# Crystals of space group P-43m that contain carbon and their lattice parameter a, elastic constant C44 and band gap

Here we compare 7 crystals of space group P-43m that contain carbon. For each, the table gives the lattice parameter a, elastic constant C44 and band gap. These were calculated with PBEsol, using VASP 6.6.1.

```
crystal,a (Å),C44 (GPa),band gap (eV)
Ta3SiC4,4.70,83,0.000
Si7C,5.16,85,0.000
Ge5C3,4.85,120,0.000
SiSn3C4,4.86,135,1.636
Si3SnC4,4.53,190,1.688
Ge3C5,4.32,221,1.216
SnC7,3.99,224,1.319
```

SnC7 has the highest elastic constant C44 here, 224 GPa. Ta3SiC4 has the lowest, 83 GPa. A larger lattice parameter a usually means a lower elastic constant C44 in this table. The link is a tendency, not an exact one. SiSn3C4 and Ta3SiC4 do not fit the tendency. SiSn3C4 has a larger lattice parameter a (4.86 Å, against 4.70 Å for Ta3SiC4). Its elastic constant C44 is higher all the same (135 GPa, against 83 GPa).